**Calculation of elastic constant C33, mean nearest-neighbour distance and elastic constant C11 for crystals that contain silver**

This table contains 11 crystals that contain silver. Their elastic constant C33, mean nearest-neighbour distance and elastic constant C11 were computed in VASP 6.6.1 with PBEsol.

```
crystal  structure  C33 (GPa)  mean nearest-neighbour distance (Å)  C11 (GPa)
TaAg4         I4/m      182.3                                 2.82      186.7
VAg3        P4/mmm      173.6                                 2.77      147.9
AgRu3       I4/mmm      393.5                                 2.67      393.8
InAgS2        R-3m      109.7                                 2.66      132.2
NiCu2Ag       P4mm      171.0                                 2.50      222.8
AlAgSe2      I-42d       73.0                                 2.46       80.6
NaAgF2      P4/mmm      102.9                                 2.39       77.9
Na7AgO4       R-3m       46.9                                 2.12       49.1
AgPO3          R-3      186.6                                 1.84      347.9
AgNO3          R3m       46.0                                 1.53       83.7
AgNO3          R3c       24.8                                 1.50       58.6
```

The elastic constant C33 ranges from 24.8 GPa for AgNO3 (R3c) to 393.5 GPa for AgRu3. Crystals with a higher elastic constant C11 tend to have a higher elastic constant C33 as well. This tendency is not followed by AgNO3 (R3m) and NaAgF2. Although AgNO3 (R3m) has the higher elastic constant C11 (83.7 GPa, compared with 77.9 GPa for NaAgF2), its elastic constant C33 of 46.0 GPa is lower than the 102.9 GPa of NaAgF2. For the 4 entries that contain oxygen, the mean elastic constant C33 comes to 76.1 GPa. The other entries give a mean of 172.3 GPa.